### Point defects in crystals that contain titanium: density of states near the Fermi level and distance to the site's neighbours

For 11 point defects in crystals that contain titanium, the density of states near the Fermi level and distance to the site's neighbours were calculated with rev-vdW-DF2, using VASP. The values are given in the table below.

```
crystal      crystal structure                                              defect  DOS within 0.4 eV of the Fermi level (states/eV per atom)  mean distance to neighbours (Å)
Ti                         hcp                                            5.56% Sr                                                       1.34                           3.0502
TiMo3Te6Se2               P3m1                                            11.1% Sb                                                       0.47                           3.0226
TiTe2                CdI2 type  5.56% Bi, −1.6% biaxial strain in the (0001) plane                                                       0.56                           2.9154
TiTaTe4                  P-3m1                          Mn-doped, cell of 24 atoms                                                       0.59                           2.6955
TiPtTe2Se2               P-3m1                                              25% Br                                                       0.69                           2.6912
TiMo3Te5Se3               P3m1                          Br-doped, cell of 36 atoms                                                       0.36                           2.6521
HfTiSe4                  P-3m1                                              25% Cl                                                       0.45                           2.6221
TiBrO                     Pmmn                                              25% Te                                                       0.65                           2.6197
TiPtS4                   P-3m1                          Cl-doped, cell of 24 atoms                                                       0.34                           2.5622
TiMo3S8                  P-6m2                                            16.7% Nb                                                       0.24                           2.4552
TiMoTe2Se2                P3m1                           P-doped, cell of 24 atoms                                                       0.41                           2.3969
```

A higher density of states near the Fermi level tends to go with a larger distance to the site's neighbours in this table. This does not hold for TiPtTe2Se2 with 25% Br and TiMo3Te6Se2 with 11.1% Sb. The density of states near the Fermi level of TiPtTe2Se2 with 25% Br is higher (0.69 states/eV per atom against 0.47 states/eV per atom), but its distance to the site's neighbours is smaller (2.6912 Å against 3.0226 Å). TiBrO with 25% Te and TiTe2 with 5.56% Bi constitute a further counterexample. The higher density of states near the Fermi level is obtained for TiBrO with 25% Te, at 0.65 states/eV per atom compared with 0.56 states/eV per atom for TiTe2 with 5.56% Bi. Nevertheless, the distance to the site's neighbours of TiBrO with 25% Te (2.6197 Å) is smaller than the 2.9154 Å calculated for TiTe2 with 5.56% Bi.